# The density, volume per atom and formation energy of crystals that contain sulfur

Here we turn to 13 crystals that contain sulfur. Their density, volume per atom and formation energy, as calculated with PBEsol in GPAW, are listed in the table that follows. The mean atomic mass in the table is not a result of the calculations but follows directly from the formula.

| crystal | structure | density (g/cm³) | volume per atom (Å³) | formation energy (eV/atom) | mean atomic mass (u) |
|---|---|---|---|---|---|
| HfTiS2O2 | Cmmm | 5.870 | 15.20 | -2.16 | 53.75 |
| LuCuS2 | P3m1 | 6.669 | 18.84 | -1.40 | 75.66 |
| MgZn2CdSe2S2 | Cm | 4.426 | 22.96 | -0.84 | 61.19 |
| Ga2Cu2SeS3 | Pc | 4.745 | 19.32 | -0.57 | 55.21 |
| Pb6SeS5 | P2/m | 7.880 | 26.03 | -0.55 | 123.54 |
| Na4Ag4Te2SeS | I4mm | 5.477 | 22.48 | -0.54 | 74.14 |
| SnPb4Se4S | C2/m | 7.885 | 27.28 | -0.52 | 129.55 |
| Cd3TeSeS | P3m1 | 5.557 | 28.68 | -0.50 | 95.98 |
| Mg3Sn2S2 | R-3m | 4.025 | 22.07 | -0.38 | 53.49 |
| CdAg2GeS4 | Pmn2_1 | 4.929 | 22.28 | -0.35 | 66.13 |
| Cu2HgSnSe3S | Cm | 6.348 | 23.39 | -0.29 | 89.42 |
| TlAg2PS4 | I-42m | 5.530 | 21.75 | -0.26 | 72.42 |
| GePbSeS3 | P1 | 4.719 | 26.68 | -0.15 | 75.83 |

The table suggests that the mean atomic mass generally follows the volume per atom: crystals whose volume per atom is larger mostly have a mean atomic mass that is higher too. MgZn2CdSe2S2 is one case that doesn't fit. Its volume per atom of 22.96 Å³ is larger than the 18.84 Å³ of LuCuS2. Its mean atomic mass of 61.19 u is lower than the 75.66 u of LuCuS2. The crystals Mg3Sn2S2 and Ga2Cu2SeS3 also go against the tendency. With 22.07 Å³ against 19.32 Å³, Mg3Sn2S2 has the larger volume per atom of the two, but its mean atomic mass (53.49 u) is lower than the 55.21 u of Ga2Cu2SeS3. Averaging over the 3 crystals that contain lead, we obtain a volume per atom of 26.66 Å³, whereas the rest of the table gives 21.70 Å³. Calculations of this kind do not tell us whether all of these crystals can actually be made, and some of them exist only on paper.